**Table of volume per atom, Poisson's ratio and transverse speed of sound for crystals that contain antimony**

We now look at 8 crystals that contain antimony. Their volume per atom, Poisson's ratio and transverse speed of sound, as given below, come from r2SCAN+D3(BJ) calculations carried out in the unnamed code.

| crystal | volume per atom (Å³) | Poisson's ratio | transverse speed of sound (km/s) |
|---|---|---|---|
| Sr3LiSbO6 (R-3c) | 13.889 | 0.271 | 3.227 |
| Al3In3SbAs3P2 (P31m) | 25.276 | 0.282 | 2.774 |
| AlInSbAs (P3m1) | 28.460 | 0.282 | 2.463 |
| GaInSb2 (P-4m2) | 31.439 | 0.266 | 2.194 |
| In6Sb2As3P (P31m) | 29.647 | 0.296 | 2.125 |
| InSb (zinc blende) | 34.649 | 0.286 | 2.007 |
| Hg3Sb2S2Cl8 (C2/m) | 26.587 | 0.311 | 1.487 |
| Hg3BiSbS2Cl8 (Cm) | 26.612 | 0.325 | 1.457 |

The highest transverse speed of sound in the table belongs to Sr3LiSbO6 (3.227 km/s). The lowest transverse speed of sound belongs to Hg3BiSbS2Cl8 (1.457 km/s). Crystals with a higher Poisson's ratio mostly have a lower transverse speed of sound, although this is a tendency rather than a strict rule. Compare Al3In3SbAs3P2 with GaInSb2. Although the Poisson's ratio of Al3In3SbAs3P2 (0.282) is higher than that of GaInSb2 (0.266), the transverse speed of sound of Al3In3SbAs3P2 (2.774 km/s) is higher than that of GaInSb2 (2.194 km/s).